Results for point defects in crystals that contain phosphorus: change in volume per atom and maximum gap near the Fermi level

Below are the change in volume per atom and maximum gap near the Fermi level of 9 point defects in crystals that contain phosphorus, all calculated with PBEsol using VASP.

```
crystal,crystal structure,defect,change in volume (%),max. gap near the Fermi level (eV)
GaAlP2,P-4m2,"N-doped, cell of 32 atoms",-3.71,1.1
Al5Sb2As2P,Cm,"S-doped, cell of 30 atoms",-2.62,0.7
Na9Sb2P,Immm,"S-doped, cell of 24 atoms",-0.55,0.2
Ga2AsP,R3m,"S-doped, cell of 28 atoms",0.19,1.0
AlGaIn2P4,P-4m2,25% Sn,0.65,1.0
AlIn5As2P4,P3m1,"Te-doped, cell of 48 atoms",1.56,0.5
La3BePS4,P-43m,"Ag-doped, cell of 36 atoms",2.07,1.0
Al4SbAs2P,P3m1,"Sn-doped, cell of 32 atoms",2.20,0.4
K2BaMgP2O8,P-3m1,"Sn-doped, cell of 42 atoms",4.58,3.4
```

In this set, Sn-doped K2BaMgP2O8 has the largest change in volume per atom and N-doped GaAlP2 the smallest change in volume per atom, with values of 4.58 % and -3.71 %. There is no clear trend linking the change in volume per atom to the maximum gap near the Fermi level in these results. Averaged over the 3 crystals that contain gallium, the change in volume per atom is -0.96 %. For the rest it is 1.21 %.